# Calculated band gaps: crystals of space group P2/m that contain sulfur

The band gaps in the following table are calculated values. They were obtained with r2SCAN in GPAW 26.7.0 for 11 crystals of space group P2/m that contain sulfur. Note the two steps: the structures were relaxed with PBE+D3(BJ), and the properties were calculated afterwards with a different method. Unlike the other columns, the mean atomic mass comes straight from the formula and not from the calculations.

```
crystal,band gap (eV),mean atomic mass (u)
ZrHf3S8,1.06,73.6
ZrHfS4,1.02,66.3
W2Se3S,0.93,106.1
PtSnS4,0.86,73.7
Hf3TiS8,0.58,70.0
HfTiS4,0.33,59.1
TiPtSe2S2,0.28,77.5
ZrSnS4,0.00,56.4
ZrTiSn2S8,0.00,52.7
HfSnSe2S2,0.00,86.5
HfTiSe2S2,0.00,74.7
```

If you sort the crystals by band gap, the mean atomic mass column shows no clear pattern. On average, the band gap is 0.24 eV for the 5 crystals that contain titanium. For the remaining crystals it is 0.65 eV.